Using PET-OMat-S+D3(BJ) as implemented in UPET 0.3.1, the outward shift of the neighbours and maximum shift of a host atom were calculated for 20 point defects in crystals that contain oxygen. The results are shown below.

```
crystal,crystal structure,defect,mean outward shift of neighbours (Å),max. shift of a host atom (Å)
Mg3Zn2O5,R-3m,"Zn-on-Mg antisite (site 1 of 2), cell of 40 atoms",0.029,0.029
ScAl3O6,P-3m1,"Sc vacancy, cell of 39 atoms",0.152,0.153
SiGeSn2O8,P2/m,"Sn-on-Si antisite, cell of 48 atoms",0.205,0.216
Mg2Zn3CdO6,R3,"Mg vacancy (site 2 of 2), cell of 23 atoms",0.178,0.185
Sc2CdO4,spinel,"Sc vacancy, cell of 27 atoms",0.248,0.288
Sc2GaInO6,R3,"Sc vacancy (site 2 of 2), cell of 39 atoms",0.175,0.201
GaInCu2O4,Pmma,"Ga-on-Cu antisite (site 2 of 2), cell of 32 atoms",0.036,0.111
Ti2AlCuO6,R3,"Cu vacancy, cell of 39 atoms",0.039,0.104
NaNbO3,R-3,"Nb vacancy, cell of 39 atoms",0.219,0.287
LiTaO3,R3c,"Li-on-Ta antisite, cell of 40 atoms",0.067,0.300
ScAl2InO6,R3,"Sc vacancy, cell of 39 atoms",0.150,0.487
CrGaO3,R32,"Ga-on-Cr antisite, cell of 40 atoms",-0.006,0.032
NaAlO2,R-3m,"Na vacancy, cell of 51 atoms",0.044,0.131
Sc2Si2O7,C2/m,"Si-on-Sc antisite, cell of 33 atoms",-0.311,0.700
BaSrTi2O6,P4mm,"O vacancy (site 1 of 4), cell of 29 atoms",0.117,0.199
BSbO4,I-4,"B vacancy, cell of 23 atoms",0.252,0.666
NbSbO5,Cc,"O vacancy (next to 1 Nb and 1 Sb), cell of 27 atoms",0.030,0.360
ZrGeO4,Cmmm,"Zr-on-Ge antisite, cell of 24 atoms",0.134,0.242
SiGeO4,Cc,"Si-on-Ge antisite (site 1 of 2), cell of 24 atoms",-0.130,0.224
V2O5,Pmmn,"O vacancy (2-fold site), cell of 27 atoms",-0.074,2.279
```

In this set, no crystal has a maximum shift of a host atom above that of the O vacancy in V2O5 (2.279 Å), and none has one below that of the Zn-on-Mg antisite in Mg3Zn2O5 (0.029 Å). Knowing the outward shift of the neighbours of a crystal here tells us little about its maximum shift of a host atom.